# Fermi velocities of crystals of two elements

Listed here are 12 crystals of two elements together with their Fermi velocities. The values come from PBEsol calculations run in FLEUR MaX-R8.1. The crystal structures had been relaxed with r2SCAN before these calculations. Mean atomic masses are derived from the formulas and are not outputs of the calculations.

\begin{tabular}{lrr}
\hline
crystal & mean Fermi velocity (×10⁵ m/s) & mean atomic mass (u) \\
\hline
CaSi (Cmcm) & 3.403 & 34.1 \\
LaTe (NiAs type) & 3.469 & 133.3 \\
CrRh3 (Cu3Au type) & 4.760 & 90.2 \\
Ru2P (antifluorite) & 4.924 & 77.7 \\
LaCu2 (P6/mmm) & 5.361 & 88.7 \\
TiMo3 (Fm-3m) & 5.585 & 83.9 \\
TiW3 (Fm-3m) & 5.783 & 149.8 \\
NiSn (CsCl type) & 5.978 & 88.7 \\
Ta3W (Fm-3m) & 6.259 & 181.7 \\
TaMo3 (Fm-3m) & 6.878 & 117.2 \\
WMo2 (Fmmm) & 7.223 & 125.2 \\
Al2Cu (I4/mmm) & 11.321 & 39.2 \\
\hline
\end{tabular}

The Fermi velocity is highest for Al2Cu and lowest for CaSi, with values of 11.321 ×10⁵ m/s and 3.403 ×10⁵ m/s. There is no clear connection between the mean atomic mass and the Fermi velocity of these crystals.